### Results for films that contain silicon: ionisation energy, minimum direct gap, electron affinity and surface energy

For 11 films that contain silicon I computed the ionisation energy, minimum direct gap, electron affinity and surface energy with PBEsol in CP2K. The table gives the results.

```
crystal,crystal structure,film,ionisation energy (eV),minimum direct gap (eV),electron affinity (eV),surface energy (J/m²)
HfSiO4(010),Cmmm,9.8 Å,6.96,1.113,5.90,1.667
Ge2SiN4(010),P2_1/m,7.6 Å,5.87,0.924,4.95,2.320
Y2Si2O7(110),C2/m,10.7 Å,6.45,4.286,2.17,1.050
SiO2(001),P4_32_12,8.8 Å,8.08,3.550,4.56,2.072
SiGeO4(110),I4_1md,8.6 Å,8.63,2.953,5.67,1.114
Al2SiO5(001),Cmcm,13.6 Å,8.02,4.865,3.18,1.620
TiSiO4(110),Imm2,14.6 Å,6.25,0.837,5.41,1.265
Ca4SiGe(101),P4/mmm,16.4 Å,2.80,0.649,2.22,0.548
Ca2Si(111),antifluorite,16.6 Å,2.77,0.712,2.14,0.550
ZrSiO4(001),I4_1/a,10.5 Å,7.57,4.140,3.55,1.127
HfSiC2(11-20),P6_3mc,6.7 Å,3.77,1.012,2.76,1.866
```

Crystals with a higher ionisation energy mostly have a larger minimum direct gap as well. SiGeO4(110) and Y2Si2O7(110) go against this. SiGeO4(110) has the higher ionisation energy of the two (8.63 eV against 6.45 eV), but its minimum direct gap of 2.953 eV is smaller than the 4.286 eV of Y2Si2O7(110). I find a further exception in HfSiC2(11-20) and TiSiO4(110). For HfSiC2(11-20) I get an ionisation energy of 3.77 eV and a minimum direct gap of 1.012 eV, whereas TiSiO4(110), with the higher ionisation energy of 6.25 eV, has a minimum direct gap of 0.837 eV, which is smaller. The 7 crystals that contain oxygen have a mean minimum direct gap of 3.106 eV, the others one of 0.824 eV.